**Calculated band gaps for crystals that contain tellurium**

Below are band gaps of 18 crystals that contain tellurium. They come from r2SCAN calculations run in VASP 6.6.1. All structures come from an earlier relaxation with PBE. The mean atomic mass column is derived from the formula alone. Whether all of these crystals can be made is not shown by the calculations. Some exist only on paper.

| crystal | structure | mean atomic mass (u) | band gap (eV) |
|---|---|---|---|
| MoTeSe6 | Pmm2 | 87.2 | 0.000 |
| Ba2Ti2Te3Se3 | P-6m2 | 99.0 | 0.000 |
| Zr2NbSnTe8 | P2/m | 117.9 | 0.000 |
| Ga3InTe4 | I-42m | 104.3 | 0.264 |
| ZrGeTe | P4/nmm | 97.2 | 0.000 |
| Mg3CdTe4 | P-43m | 87.0 | 2.315 |
| Co3Te4 | Fd-3m | 98.2 | 0.000 |
| MgTe | wurtzite | 76.0 | 3.049 |
| Hf2TeS3 | Ima2 | 96.8 | 0.201 |
| MnHgTe2 | P-4m2 | 127.7 | 0.186 |
| SnPbTeSe | P4/mmm | 133.1 | 0.000 |
| MoTeSeO9 | Amm2 | 37.2 | 0.000 |
| CdHgTeS | P2 | 118.2 | 0.681 |
| RuTeSe | Pmn2_1 | 102.5 | 0.715 |
| BaZrAg2Te4 | Cmm2 | 119.3 | 1.538 |
| Pb5TeS4 | C2/m | 129.2 | 0.829 |
| HgCdTe2 | P-4m2 | 142.1 | 0.176 |
| Li2FeTe2 | P-4m2 | 65.0 | 0.000 |

Between the mean atomic mass and the band gap, this table shows no clear connection. MoTeSe6 and Mg3CdTe4 have nearly the same mean atomic mass, 87.2 u and 87.0 u. Their band gap differs clearly: 0.000 eV against 2.315 eV.